Table: elastic constant C11, bulk modulus and elastic constant C33 of crystals of space group P6_3/mmc

The table below lists the elastic constant C11, bulk modulus and elastic constant C33 of 11 crystals of space group P6_3/mmc, all calculated with PBEsol in the unnamed code.

| crystal | C11 (GPa) | bulk modulus (GPa) | C33 (GPa) |
|---|---|---|---|
| NbPt3 | 476 | 282.4 | 449.28 |
| MgWN2 | 609 | 273.1 | 539.72 |
| Hf2RuC | 340 | 202.4 | 388.75 |
| Hf3AlC2 | 357 | 163.7 | 293.46 |
| Al3Rh | 235 | 144.3 | 313.15 |
| MnNiSn | 215 | 129.7 | 246.33 |
| ThAl3 | 127 | 90.6 | 157.16 |
| GaInSe3 | 82 | 62.9 | 112.64 |
| LiLaSi | 122 | 58.5 | 84.00 |
| CaCd2 | 86 | 48.4 | 104.50 |
| Sn | 75 | 42.1 | 88.32 |

Of the crystals in the table, MgWN2 had the highest elastic constant C11 (609 GPa) and Sn the lowest elastic constant C11 (75 GPa). Crystals with a higher elastic constant C11 mostly had a higher bulk modulus as well. MgWN2 and NbPt3 were one exception. Although MgWN2 had the higher elastic constant C11 (609 GPa, against 476 GPa for NbPt3), its bulk modulus of 273.1 GPa was lower than the 282.4 GPa of NbPt3.